# Lattice parameter c, mean nearest-neighbour distance and band gap of crystals of space group C2 that contain lead

This table lists the lattice parameter c, mean nearest-neighbour distance and band gap of 9 crystals of space group C2 that contain lead. The values were calculated with PBEsol in SIESTA 5.4.2.

\begin{tabular}{lrrr}
\hline
crystal & c (Å) & mean nearest-neighbour distance (Å) & band gap (eV) \\
\hline
Si9Pb & 5.363 & 2.52 & 0.0 \\
In9Pb & 5.458 & 3.17 & 0.0 \\
GeSnPb6C4 & 5.771 & 2.42 & 0.0 \\
Sn9Pb & 6.322 & 3.04 & 0.0 \\
BaZn3Pb2O6 & 6.633 & 2.08 & 2.2 \\
Ba2Zn3PbO6 & 6.642 & 2.09 & 2.5 \\
Si3Pb2C5 & 7.409 & 1.97 & 1.6 \\
Ge3Pb2C5 & 7.655 & 2.05 & 1.3 \\
SnPbSeS & 8.437 & 2.93 & 0.0 \\
\hline
\end{tabular}

The table spans values of the mean nearest-neighbour distance from 1.97 Å to 3.17 Å. The top value is found for In9Pb. The bottom value is found for Si3Pb2C5. The columns for band gap and mean nearest-neighbour distance show a trend. The mean nearest-neighbour distance mostly decreases as the band gap increases. The trend does not hold for Ba2Zn3PbO6 and Si3Pb2C5. Ba2Zn3PbO6 has a band gap of 2.5 eV, while Si3Pb2C5 has 1.6 eV. However, Ba2Zn3PbO6 has a mean nearest-neighbour distance of 2.09 Å, which is larger than the 1.97 Å of Si3Pb2C5.